Crystals of space group Pmm2: calculated formation energies

This entry collects formation energies for 6 crystals of space group Pmm2. The values come from PBEsol calculations carried out in SIESTA. The mean atomic mass is not a calculated result but follows directly from the formula.

| crystal | mean atomic mass (u) | formation energy (eV/atom) |
|---|---|---|
| LiZr2Hf | 92 | 0.25 |
| Ti3VSi8 | 35 | −0.61 |
| Nb2AsP | 73 | −0.90 |
| Hf3NbO8 | 63 | −3.38 |
| GaInBiAs | 117 | −0.05 |
| Pb3SbP | 155 | 0.21 |

The highest formation energy here belongs to LiZr2Hf (0.25 eV/atom), and the lowest to Hf3NbO8 (−3.38 eV/atom). As a rule, though not always, a higher formation energy comes with a higher mean atomic mass. LiZr2Hf does not follow this pattern: its formation energy is higher than that of GaInBiAs (0.25 eV/atom against −0.05 eV/atom), yet its mean atomic mass is lower (92 u against 117 u).